Crystals of four elements: calculated longitudinal speed of sound, mean nearest-neighbour distance and Debye temperature

In this example we computed the longitudinal speed of sound, mean nearest-neighbour distance and Debye temperature of 13 crystals of four elements. Every calculation used SevenNet-l3i5 and was run in SevenNet.

| crystal | structure | longitudinal speed of sound (km/s) | mean nearest-neighbour distance (Å) | elastic Debye temperature (K) |
|---|---|---|---|---|
| YScAl2O6 | P2_1/c | 7.36 | 1.8489 | 576 |
| Al2Ga5InP8 | I-4 | 5.79 | 2.3916 | 386 |
| Zr10AlIn6Sn | P-31m | 4.28 | 2.9466 | 231 |
| Ca2TiTeO6 | C2/m | 7.11 | 2.0757 | 527 |
| MgTiSnO5 | Cmc2_1 | 7.05 | 1.9643 | 524 |
| Zn2Fe3Co3C2 | P4mm | 5.78 | 2.0147 | 396 |
| ZrTiCo2O6 | R3 | 6.40 | 1.9917 | 438 |
| TiCoIrSi2 | Cmme | 5.54 | 2.3846 | 331 |
| LaLuAl2O6 | P2_1/c | 5.62 | 1.8692 | 426 |
| ZnCdTeSe | Pmm2 | 3.50 | 2.6098 | 189 |
| AlGa3Cu4O8 | C2/m | 6.37 | 1.8996 | 476 |
| FeCoNiSi6 | Imm2 | 6.71 | 2.3095 | 361 |
| ZrHfCO | P3m1 | 5.49 | 2.3000 | 367 |

The mean nearest-neighbour distance was largest for Zr10AlIn6Sn at 2.9466 Å and smallest for YScAl2O6 at 1.8489 Å. When we sorted the crystals by Debye temperature, the mean nearest-neighbour distance mostly went the other way: where the Debye temperature was higher, the mean nearest-neighbour distance was usually smaller.

The trend did not hold for every pair. Ca2TiTeO6 had the higher Debye temperature (527 K against 426 K), yet its mean nearest-neighbour distance (2.0757 Å) was larger than that of LaLuAl2O6 (1.8692 Å). Likewise, Al2Ga5InP8 had a higher Debye temperature than FeCoNiSi6 (386 K versus 361 K). Its mean nearest-neighbour distance, however, was larger: we obtained 2.3916 Å for Al2Ga5InP8 and 2.3095 Å for FeCoNiSi6.

These results did not show whether each of the crystals can be made in practice, and some of them exist only on paper.